For 6 crystals that contain silicon, the Fermi velocity, density and volume per atom were calculated with PBE, using VASP 6.6.1. The table collects the results. No calculation enters the mean atomic mass, which is fixed by the formula of each crystal.

```
crystal   structure  mean Fermi velocity (×10⁵ m/s)  density (g/cm³)  volume per atom (Å³)  mean atomic mass (u)
BaHfSiCl        R3m                            3.98            5.824                  27.0                    95
SiPb2C         Pmm2                            8.05            7.719                  24.4                   114
YSi2         P6/mmm                            6.66            4.178                  19.2                    48
TiNbSiGe       Pmmm                            4.62            6.269                  16.0                    60
W2SiN        P4/mmm                            4.24           12.900                  13.2                   102
NbVSiC          R3m                            3.44            5.884                  13.0                    46
```

In general, the mean atomic mass is higher where the density is higher, though not in every case. TiNbSiGe and BaHfSiCl go against the tendency. With 6.269 g/cm³ against 5.824 g/cm³, the density of TiNbSiGe is higher, while its mean atomic mass, 60 u, is lower than that of BaHfSiCl, 95 u. BaHfSiCl is less dense than TiNbSiGe although its atoms are heavier. The reason is volume: each atom of BaHfSiCl takes up 27.0 Å³, against 16.0 Å³ for TiNbSiGe. Density is mean atomic mass over volume per atom, so the extra room outweighs the extra mass. The density ranges from 4.178 g/cm³ for YSi2 to 12.900 g/cm³ for W2SiN. For BaHfSiCl and NbVSiC, the densities almost match at 5.824 g/cm³ and 5.884 g/cm³, yet the mean atomic masses are clearly apart, 95 u against 46 u. Compared with measurement, PBE usually overestimates volumes slightly and therefore underestimates densities slightly.